# Degree of spin polarisation near the Fermi level, density, mean nearest-neighbour distance and density of states near the Fermi level calculated for crystals that contain cobalt

Using Quantum ESPRESSO with PBEsol, we computed the degree of spin polarisation near the Fermi level, density, mean nearest-neighbour distance and density of states near the Fermi level of 16 crystals that contain cobalt, and the table reports the results.

| crystal | degree of spin polarisation (%) | density (g/cm³) | mean nearest-neighbour distance (Å) | DOS within 0.2 eV of the Fermi level (states/eV per atom) |
|---|---|---|---|---|
| NbCo2Ir (Heusler) | 65.4 | 12.950 | 2.56 | 2.0 |
| CoNiRu2 (P2/m) | 18.8 | 10.771 | 2.49 | 1.6 |
| InCoNiCu (F-43m) | 68.8 | 9.587 | 2.55 | 1.4 |
| CoNi2Pd (P3m1) | 75.5 | 10.045 | 2.46 | 1.4 |
| Fe3Co2Ni (P-3m1) | 74.7 | 8.678 | 2.42 | 1.2 |
| CoCu2Pt (Pmmm) | 72.6 | 12.991 | 2.51 | 1.1 |
| FeCoPt (Imm2) | 66.5 | 13.782 | 2.55 | 1.1 |
| FeCo3 (R-3m) | 59.8 | 9.125 | 2.45 | 1.0 |
| Fe2CoPd (Pmmm) | 71.6 | 9.459 | 2.45 | 1.0 |
| FeCo3 (Cmmm) | 65.3 | 9.084 | 2.47 | 1.0 |
| Fe2Co5 (C2/m) | 64.0 | 9.030 | 2.44 | 0.9 |
| LaCoO3 (cubic perovskite) | 80.2 | 7.535 | 2.05 | 0.8 |
| Nb2CoCu (P4/mmm) | 6.0 | 8.915 | 2.65 | 0.8 |
| CdCoAs (P4/nmm) | 12.3 | 8.465 | 2.50 | 0.6 |
| Ca2TiCoO6 (P4/mmm) | 88.4 | 4.436 | 2.01 | 0.4 |
| La2HfCoO6 (P4/mmm) | 21.0 | 8.171 | 2.08 | 0.2 |

The values of the mean nearest-neighbour distance span a range between Ca2TiCoO6, at 2.01 Å, and Nb2CoCu, at 2.65 Å. A larger mean nearest-neighbour distance is mostly accompanied by a higher density in this set, though not in every case. Nb2CoCu runs against this trend. Its mean nearest-neighbour distance is larger than that of CoNiRu2 (2.65 Å against 2.49 Å), yet its density is lower (8.915 g/cm³ against 10.771 g/cm³). The mean nearest-neighbour distance hardly distinguishes CoCu2Pt from CdCoAs, with 2.51 Å and 2.50 Å. Their densities, however, are 12.991 g/cm³ and 8.465 g/cm³.